# Density, volume per atom and formation energy for crystals that contain platinum

The table below lists the density, volume per atom and formation energy of 10 crystals that contain platinum, calculated with PBE in VASP 6.6.1. From the formula alone follows the mean atomic mass, so this column is not a calculated result.

\begin{tabular}{lrrrr}
\hline
crystal & density (g/cm³) & volume per atom (Å³) & formation energy (eV/atom) & mean atomic mass (u) \\
\hline
Pt2Ru2Si3Ge (Pm) & 10.5 & 14.755 & -0.592 & 93.6 \\
SrCaPt10 (P6/mmm) & 15.3 & 18.805 & -0.530 & 173.2 \\
Co3Ni4PtSi4 (Pm) & 8.7 & 11.405 & -0.506 & 59.9 \\
Li2CdPt (F-43m) & 8.2 & 16.289 & -0.459 & 80.3 \\
GaPt5P (P4/mmm) & 16.5 & 15.429 & -0.458 & 153.7 \\
Pt2Sb (P4/nmm) & 15.2 & 18.641 & -0.191 & 170.6 \\
NaPdPtSb (P3m1) & 8.7 & 21.251 & -0.175 & 111.6 \\
AgPt2IrMo4 (Pmm2) & 14.4 & 15.482 & -0.101 & 134.3 \\
CoPtB2 (I-4m2) & 12.2 & 9.401 & -0.088 & 68.9 \\
MnCoPtRu (P4mm) & 12.7 & 13.407 & 0.001 & 102.5 \\
\hline
\end{tabular}

At 21.251 Å³, the volume per atom of NaPdPtSb is the largest in the table, while CoPtB2 has the smallest, 9.401 Å³. Crystals with a larger volume per atom mostly have a higher mean atomic mass as well. Compared with GaPt5P, Li2CdPt has the larger volume per atom (16.289 Å³ against 15.429 Å³), but its mean atomic mass, 80.3 u, is lower than the 153.7 u of GaPt5P. A further exception is found for NaPdPtSb and Pt2Sb: NaPdPtSb has the larger volume per atom (21.251 Å³ against 18.641 Å³), yet its mean atomic mass is lower, at 111.6 u compared with 170.6 u for Pt2Sb. Averaged over the 3 crystals that contain cobalt, the volume per atom is 11.404 Å³, compared with 17.236 Å³ for the rest.